Refractive index, elastic constant C44 and elastic constant C11 of crystals that contain indium

For each of 15 crystals that contain indium, the table shows the refractive index, elastic constant C44 and elastic constant C11. These figures were computed with PBEsol, using VASP 6.6.1.

<table>
<tr><th>crystal</th><th>structure</th><th>long-wavelength refractive index</th><th>C44 (GPa)</th><th>C11 (GPa)</th></tr>
<tr><td>ScInN2</td><td>I4_1/amd</td><td>3.09</td><td>136.61</td><td>310.18</td></tr>
<tr><td>In2TeS4</td><td>I4/m</td><td>2.88</td><td>8.15</td><td>46.37</td></tr>
<tr><td>InAsS4</td><td>I-4</td><td>2.51</td><td>16.58</td><td>30.00</td></tr>
<tr><td>ScAl2InN4</td><td>P-42m</td><td>2.45</td><td>91.17</td><td>214.63</td></tr>
<tr><td>ScInBi2O6</td><td>R-3</td><td>2.40</td><td>45.60</td><td>215.92</td></tr>
<tr><td>YV2InO8</td><td>I-4</td><td>2.35</td><td>42.58</td><td>251.09</td></tr>
<tr><td>YGaIn2O6</td><td>P-6m2</td><td>2.17</td><td>56.63</td><td>228.49</td></tr>
<tr><td>LiInO2</td><td>I4_1/amd</td><td>2.10</td><td>70.48</td><td>214.72</td></tr>
<tr><td>LuGa2InO6</td><td>P-3m1</td><td>2.09</td><td>100.19</td><td>279.04</td></tr>
<tr><td>Al2GaInO6</td><td>P-3m1</td><td>1.97</td><td>118.53</td><td>319.79</td></tr>
<tr><td>Al3InO6</td><td>R3</td><td>1.92</td><td>105.13</td><td>407.77</td></tr>
<tr><td>ScInW2O8</td><td>P-3m1</td><td>1.92</td><td>12.74</td><td>91.51</td></tr>
<tr><td>Al3InO6</td><td>R-3</td><td>1.87</td><td>61.02</td><td>372.20</td></tr>
<tr><td>InPO4</td><td>I4_1/amd</td><td>1.86</td><td>69.60</td><td>237.63</td></tr>
<tr><td>In2SiF6</td><td>Fm-3m</td><td>1.74</td><td>3.35</td><td>32.01</td></tr>
</table>

ScInN2 has the highest refractive index in the table, 3.09. The lowest refractive index belongs to In2SiF6, at 1.74. Knowing the refractive index of a crystal here says little about its elastic constant C11. Splitting the table helps here. The 10 crystals that contain oxygen have a mean refractive index of 2.06, the others one of 2.53.